Calculated maximum zone-centre phonon frequency without LO shift, band gap and formation energy of crystals that contain indium

This table gives maximum zone-centre phonon frequency without LO shift, band gap and formation energy for 9 crystals that contain indium. They were computed in ABINIT at the PBE level. Mean atomic masses come from the formulas, not from the calculations.

```
crystal                max. phonon at Γ, no LO shift (cm⁻¹)  mean atomic mass (u)  band gap (eV)  formation energy (eV/atom)
InN (wurtzite)                                       539.82                 64.41            0.0                      0.1047
InBN2 (P-4m2)                                        862.66                 38.41            0.7                      0.0733
InP (zinc blende)                                    284.52                 72.90            0.4                     -0.2350
InAs (zinc blende)                                   198.83                 94.87            0.0                     -0.2378
AlInAu (half-Heusler)                                180.24                112.92            0.0                     -0.2478
Al5InP6 (P31m)                                       436.98                 36.30            1.9                     -0.5618
ScInN2 (R3m)                                         570.91                 46.95            1.2                     -0.7602
ScGa2InO6 (R3)                                       621.71                 39.52            2.6                     -2.0932
TiInF4 (P-43m)                                       534.46                 39.78            0.0                     -2.5886
```

A higher maximum zone-centre phonon frequency without LO shift is, as a rule, accompanied by a lower mean atomic mass. Compare ScInN2 and Al5InP6: the maximum zone-centre phonon frequency without LO shift is 570.91 cm⁻¹ for ScInN2 and 436.98 cm⁻¹ for Al5InP6, while the mean atomic mass is 46.95 u and 36.30 u. So the crystal with the higher maximum zone-centre phonon frequency without LO shift here has the higher mean atomic mass. At 862.66 cm⁻¹, the maximum zone-centre phonon frequency without LO shift of InBN2 is the highest in the table. The lowest is that of AlInAu, at 180.24 cm⁻¹.

PBE usually underestimates band gaps compared with measurement.